The numbers below are calculated, not measured. They give density, band gap and mean nearest-neighbour distance for 12 crystals that contain oxygen, from optB88-vdW runs in CP2K 2026.2. I didn't calculate the mean atomic mass. It's taken from the formula of each crystal.

\begin{tabular}{lrrrr}
\hline
crystal & mean atomic mass (u) & density (g/cm³) & band gap (eV) & mean nearest-neighbour distance (Å) \\
\hline
SrCaHf2O6 (P4/mmm) & 58.07 & 7.024 & 3.8 & 2.211 \\
ZrHfO4 (R-3m) & 55.62 & 8.481 & 3.5 & 2.186 \\
Ba2ZrHfO6 (Fm-3m) & 64.04 & 7.157 & 3.4 & 2.266 \\
BaSrZr2O6 (Fm-3m) & 50.34 & 5.612 & 3.2 & 2.278 \\
PbTiO3 (P4mm) & 60.61 & 7.356 & 1.9 & 2.009 \\
AlCuO2 (P6\_3/mmc) & 30.63 & 4.968 & 1.7 & 1.905 \\
Sn2Pb3O7 (I4/mmm) & 80.92 & 8.820 & 1.6 & 2.209 \\
SnO2 (Pbcn) & 50.24 & 6.704 & 0.8 & 2.066 \\
LiCuO2 (C2/m) & 25.62 & 4.391 & 0.6 & 1.929 \\
CuO (P4/nmm) & 39.77 & 5.475 & 0.0 & 1.970 \\
NiO (P4/nmm) & 37.35 & 5.894 & 0.0 & 1.916 \\
SrNbO3 (cubic perovskite) & 45.70 & 5.632 & 0.0 & 2.203 \\
\hline
\end{tabular}

Of all these crystals, Sn2Pb3O7 has the highest density and LiCuO2 the lowest. The values are 8.820 g/cm³ and 4.391 g/cm³. If you sort by density, the mean atomic mass mostly rises along with it. A higher density tends to mean a higher mean atomic mass.

The trend breaks for ZrHfO4 and Ba2ZrHfO6. Their densities are 8.481 g/cm³ and 7.157 g/cm³, their mean atomic masses 55.62 u and 64.04 u. So ZrHfO4 has the higher density but a lower mean atomic mass. Ba2ZrHfO6 is less dense than ZrHfO4 even though its atoms are heavier. The reason is that they take up more room: 14.856 Å³ per atom against 10.890 Å³. Another case is NiO against BaSrZr2O6. With 5.894 g/cm³ against 5.612 g/cm³, NiO has the higher density. Even so, its mean atomic mass is lower: 37.35 u for NiO and 50.34 u for BaSrZr2O6. The atoms of BaSrZr2O6 are heavier, but BaSrZr2O6 is still less dense than NiO. Each atom takes more room, 14.894 Å³ against 10.521 Å³. That explains it. The mean density is 4.945 g/cm³ for the 3 crystals that contain copper. For all others it is 6.964 g/cm³.